### Calculated longitudinal speed of sound and band gap of crystals of four elements

The data cover 13 crystals of four elements. Their longitudinal speed of sound and band gap were computed in GPAW at the PBEsol level. Unlike the other columns, the mean atomic mass is fixed by the formula.

```
crystal,structure,mean atomic mass (u),longitudinal speed of sound (km/s),band gap (eV)
Ba2ZrHfO6,P4/mmm,64.0,6.5,3.295
TiAlWC,P-3m1,67.7,6.3,0.000
K2InAgCl6,Fm-3m,51.4,3.8,0.746
Cs2HgSnTe4,I-42m,136.9,2.1,0.587
SrTi2PbO6,Fm-3m,48.7,7.0,1.939
K2NaAlF6,Fm-3m,24.2,5.5,7.000
GaCuHg2Se4,I-4,106.3,3.5,0.000
RbMg4As2P,P4/mmm,45.4,4.1,1.155
Zn3SnSe2S2,Cmm2,67.1,3.9,0.279
LiGaInPt,F-43m,96.6,3.8,0.000
In3SbAsP,P3m1,95.4,4.0,0.000
In3AuP2Te2,P-4m2,107.3,3.7,0.000
SrScGeH,P-6m2,51.6,4.8,0.000
```

A higher longitudinal speed of sound tends to go with a lower mean atomic mass. The rule does not hold for every pair. Against the trend, the mean atomic mass of Ba2ZrHfO6 is higher than that of RbMg4As2P, at 64.0 u against 45.4 u. This holds although the longitudinal speed of sound of Ba2ZrHfO6 is higher, at 6.5 km/s against 4.1 km/s. SrTi2PbO6 has the highest longitudinal speed of sound, with 7.0 km/s. Cs2HgSnTe4 has the lowest, with 2.1 km/s. Band gaps calculated with PBEsol are usually smaller than measured ones.